Minimum direct gap and effective electron mass across crystals of four elements

For 10 crystals of four elements I calculated the minimum direct gap and effective electron mass with LAK, using VASP 6.6.1, and collected the results in the table below. The crystal structures were relaxed beforehand with rev-vdW-DF2, not with the method used for these values. Keep in mind that the mean atomic mass comes from the formula, not from the calculations.

```
crystal,structure,mean atomic mass (u),minimum direct gap (eV),electron mass (mₑ)
GeBi2Sb2Te7,P3m1,135.6,0.318,0.08
SnBiSbTe4,R3m,137.1,0.422,0.11
GePbSeS,Pm,97.7,0.718,0.45
Pb4TeSe2S,Pm,143.3,0.772,0.37
GeBi2Te2Se2,R3m,129.1,0.924,0.17
Ge4TeSe2S,Pm,76.0,0.927,0.25
GeSn2Se3S3,P3m1,71.5,0.948,0.41
Zr3Hf2Se3S7,P3m1,72.8,1.439,0.72
HfSn2Se3S3,P3m1,83.2,1.691,0.48
InAgBrCl,Amm2,84.5,2.389,0.44
```

On the whole, minimum direct gap and effective electron mass rise together here. Where the minimum direct gap is larger, the effective electron mass is usually larger as well. Ge4TeSe2S and GePbSeS go against the trend. The minimum direct gap is larger for Ge4TeSe2S (0.927 eV versus 0.718 eV), but the effective electron mass of Ge4TeSe2S (0.25 mₑ) is smaller than that of GePbSeS (0.45 mₑ).